The calculations used TM as implemented in VASP. They were carried out for 12 crystals that contain silicon. The table gives the resulting volume per atom and density. The mean atomic mass depends only on the formula. It is not an output of the calculations.

\begin{tabular}{lrrrr}
\hline
crystal & structure & mean atomic mass (u) & volume per atom (Å³) & density (g/cm³) \\
\hline
SiS2 & I-42d & 31 & 21.314 & 2.39 \\
La2MgSiO6 & R-3 & 43 & 11.017 & 6.42 \\
TiSiGe & F222 & 50 & 14.583 & 5.64 \\
PtSiGe & half-Heusler & 99 & 16.513 & 9.92 \\
ZrSiO4 & I4\_1/amd & 31 & 11.018 & 4.60 \\
TiSi3O8 & Cmmm & 22 & 8.527 & 4.22 \\
TiPdSi & Pnma & 61 & 14.547 & 6.94 \\
SiC & zinc blende & 20 & 10.249 & 3.25 \\
ZrTaSi & P4/nmm & 100 & 17.923 & 9.27 \\
SiGe2SnO8 & Immm & 35 & 9.803 & 5.93 \\
CoPtSi & half-Heusler & 94 & 13.477 & 11.59 \\
InSiCN & P3m1 & 42 & 12.521 & 5.60 \\
\hline
\end{tabular}

- CoPtSi has the highest density of the table, 11.59 g/cm³. SiS2 has the lowest, 2.39 g/cm³.
- The table shows a tendency. A higher density usually comes with a higher mean atomic mass.
- An exception appears with CoPtSi and ZrTaSi. With 11.59 g/cm³, CoPtSi has the higher density, while ZrTaSi has 9.27 g/cm³. The mean atomic mass of CoPtSi, 94 u, is lower than the 100 u of ZrTaSi.
- Despite heavier atoms, ZrTaSi has the lower density. This follows from its volume per atom of 17.923 Å³. The corresponding value for CoPtSi is 13.477 Å³. The volume ratio exceeds the mass ratio.